**Table of minimum direct gap, mean nearest-neighbour distance and effective hole mass for crystals that contain silicon**

The table below gives the minimum direct gap, mean nearest-neighbour distance and effective hole mass of 6 crystals that contain silicon, calculated with WC in Quantum ESPRESSO. The mean atomic mass follows from the formula alone and was not calculated.

```
crystal               minimum direct gap (eV)  mean nearest-neighbour distance (Å)  mean atomic mass (u)  hole mass (mₑ)
SiO2 (Ama2)                              5.75                               1.6217                  20.0             4.3
TiSiC2 (R3m)                             1.36                               1.9304                  25.0             1.4
HfSiC2 (P6_3mc)                          0.99                               1.9688                  57.6             1.3
ZrSiC2 (P6_3mc)                          0.83                               1.9736                  35.8             1.0
VCoSi (half-Heusler)                     1.03                               2.3260                  46.0             0.7
ZnSiN2 (P3m1)                            0.69                               1.7824                  30.4             0.6
```

There is a general tendency for the minimum direct gap to be larger where the effective hole mass is larger. For HfSiC2 and VCoSi the tendency is reversed. The effective hole mass is 1.3 mₑ for HfSiC2 and 0.7 mₑ for VCoSi, while the minimum direct gap is 0.99 eV and 1.03 eV, so that the minimum direct gap of HfSiC2 is smaller despite its larger effective hole mass. The largest effective hole mass belongs to SiO2 (4.3 mₑ), and the smallest effective hole mass to ZnSiN2 (0.6 mₑ).